This table covers 16 crystals of space group P4mm. For each, it gives the formation energy and longitudinal speed of sound, calculated with PET-OMAD-S in UPET.

```
crystal     formation energy (eV/atom)  longitudinal speed of sound (km/s)
Ti2Nb2CN3                      -1.4132                                 8.5
Zr2Nb2CN3                      -1.4328                                 7.5
ScAl2InN4                      -1.0367                                 7.2
Y2ScInN4                       -1.3758                                 7.1
Hf2Nb2CN3                      -1.4371                                 6.5
Ti3Ta2Al11                     -0.3481                                 6.3
Mg2ZnCuS4                      -0.8694                                 6.2
TaVSi2As2                      -0.5516                                 6.1
Ti2CuRu                        -0.2179                                 5.7
CuRuMo2                         0.2178                                 5.5
TiCuRuW                        -0.0837                                 5.2
Ti2CuAu                        -0.3314                                 4.8
Ta2CuRu                        -0.1110                                 4.7
Mg3Ag13                        -0.1278                                 4.0
Hf2CdAg                        -0.1280                                 3.6
Li2Cu2TeSe                     -0.5804                                 3.5
```

The longitudinal speed of sound is highest for Ti2Nb2CN3, at 8.5 km/s, and lowest for Li2Cu2TeSe, at 3.5 km/s. In most cases, a higher longitudinal speed of sound goes with a lower formation energy. Compare CuRuMo2 with Li2Cu2TeSe. The longitudinal speed of sound of CuRuMo2 is higher, at 5.5 km/s against 3.5 km/s. But its formation energy is higher, at 0.2178 eV/atom against -0.5804 eV/atom. For the 5 crystals that contain nitrogen, the longitudinal speed of sound averages 7.4 km/s. The remaining crystals average 5.1 km/s. Consider Ti2Nb2CN3 8.5 km/s, Zr2Nb2CN3 7.5 km/s, Hf2Nb2CN3 6.5 km/s. Here one element is replaced by the next one down its group. Each step lowers the longitudinal speed of sound.